# Table of minimum direct gaps for crystals of two elements

I calculated the minimum direct gaps of 11 crystals of two elements with MVS, using VASP 6.6.1, and the values are collected in the table below. Before these calculations I had relaxed the crystal structures with HSE06. I added the mean atomic mass for comparison, but it comes straight from the formula rather than from the calculations.

| crystal | minimum direct gap (eV) | mean atomic mass (u) |
|---|---|---|
| SiO2 (rutile) | 6.974 | 20.03 |
| SiO2 (P3_221) | 7.322 | 20.03 |
| SiC (P3m1) | 3.417 | 20.05 |
| SiC (P6_3mc) | 3.675 | 20.05 |
| BP (wurtzite) | 2.850 | 20.89 |
| ZrO2 (P2_1/c) | 4.387 | 41.07 |
| SiGe (P6_3mc) | 1.527 | 50.36 |
| CdP2 (Pna2_1) | 2.057 | 58.12 |
| Ta2O5 (Cmmm) | 3.626 | 63.13 |
| SiSn (P6_3mc) | 1.247 | 73.40 |
| GeSe2 (I-42d) | 2.811 | 76.86 |

- As far as I can see, minimum direct gap tends to drop as mean atomic mass rises in this set.
- An exception I noticed is ZrO2: its mean atomic mass of 41.07 u is above the 20.05 u of SiC (P3m1), but its minimum direct gap, 4.387 eV, is larger than the 3.417 eV I get for SiC (P3m1).
- The same happens with Ta2O5 and BP. The mean atomic mass is 63.13 u for Ta2O5 and 20.89 u for BP, so the mean atomic mass of Ta2O5 is higher, and still the minimum direct gap of Ta2O5 (3.626 eV) is larger than that of BP (2.850 eV).
- The 4 crystals that contain oxygen have a mean minimum direct gap of 5.577 eV. For the others it is 2.512 eV.
- The minimum direct gap ranges from 1.247 eV for SiSn up to 7.322 eV for SiO2 (P3_221).